**Computed values of electron affinity, ionisation energy and minimum direct gap for films with (110) faces**

The table below lists the electron affinity, ionisation energy and minimum direct gap of 10 films with (110) faces. All values were calculated with LDA using SIESTA 5.4.2. Prior to these calculations, the structures had been relaxed with PBEsol.

| crystal | crystal structure | film | electron affinity (eV) | ionisation energy (eV) | minimum direct gap (eV) |
|---|---|---|---|---|---|
| InP(110) | zinc blende | 16.7 Å | 4.171 | 5.2 | 1.032 |
| ZrHfO4(110) | I4_1/a | 3.6 Å | 2.778 | 6.4 | 3.668 |
| In2AsP(110) | I-42d | 6.3 Å | 4.704 | 5.1 | 0.780 |
| TaNO(110) | C2/m | 11.1 Å | 4.562 | 6.6 | 2.151 |
| ZnGeP2(110) | I-42d | 3.8 Å | 4.469 | 5.7 | 1.316 |
| MgV2O6(110) | C2/m | 9.8 Å | 5.199 | 7.6 | 2.458 |
| AlN(110) | rock salt | 22.9 Å | 3.563 | 4.8 | 1.351 |
| BeTe(110) | zinc blende | 6.0 Å | 4.624 | 5.7 | 1.616 |
| GaSb(110) | zinc blende | 13.0 Å | 4.140 | 4.6 | 0.672 |
| TlCuSe2(110) | I-42d | 6.2 Å | 4.861 | 5.2 | 0.324 |

At one end of the range lies ZrHfO4(110), with a minimum direct gap of 3.668 eV, and at the other end lies TlCuSe2(110), with a minimum direct gap of 0.324 eV. A tendency is seen for the ionisation energy to increase with the minimum direct gap: crystals with a larger minimum direct gap mostly show a higher ionisation energy. Comparison of AlN(110) with TlCuSe2(110) shows a departure from this pattern. The minimum direct gap of AlN(110) is larger (1.351 eV compared with 0.324 eV), whereas its ionisation energy is lower (4.8 eV compared with 5.2 eV). The mean minimum direct gap is 2.759 eV among the 3 crystals that contain oxygen and 1.013 eV among the remaining ones.